Calculations with LAK in VASP gave the band gap and effective electron mass of 14 crystals that contain germanium, which the table reports. The geometries had been relaxed with rev-vdW-DF2 before the present calculations. The column of mean atomic mass is derived from the formula alone.

| crystal | structure | band gap (eV) | mean atomic mass (u) | electron mass (mₑ) |
|---|---|---|---|---|
| BeGeF4 | Pnma | 5.66 | 26.27 | 0.98 |
| Sc4GeTe7 | P-3m1 | 0.62 | 95.47 | 0.66 |
| ZnGeO2 | P4mm | 1.90 | 42.50 | 0.61 |
| MgGeO2 | P4mm | 1.86 | 32.23 | 0.54 |
| GeSiC2 | P-6m2 | 1.79 | 31.18 | 0.46 |
| GeC | P-6m2 | 1.78 | 42.32 | 0.42 |
| GeSn2Se3S3 | P3m1 | 0.56 | 71.46 | 0.41 |
| GeSb2S4 | R3m | 0.30 | 63.48 | 0.31 |
| GePbO2 | P4mm | 1.42 | 77.96 | 0.31 |
| Ge3Sn5O8 | P4mm | 0.74 | 58.71 | 0.29 |
| Ge2SeS | Pmn2_1 | 1.10 | 64.07 | 0.29 |
| Ge4TeSe2S | Pm | 0.77 | 76.02 | 0.25 |
| GeBi2Te2Se2 | R3m | 0.77 | 129.10 | 0.17 |
| GeBi2Sb2Te7 | P3m1 | 0.32 | 135.61 | 0.08 |

As a tendency, the crystals with the higher mean atomic masses have the smaller band gaps. The tendency does not hold for GeBi2Te2Se2 compared with GeSb2S4. Although the mean atomic mass of GeBi2Te2Se2 is higher, at 129.10 u against 63.48 u, its band gap of 0.77 eV is larger than the 0.30 eV of GeSb2S4. The band gap ranges from 0.30 eV for GeSb2S4 to 5.66 eV for BeGeF4.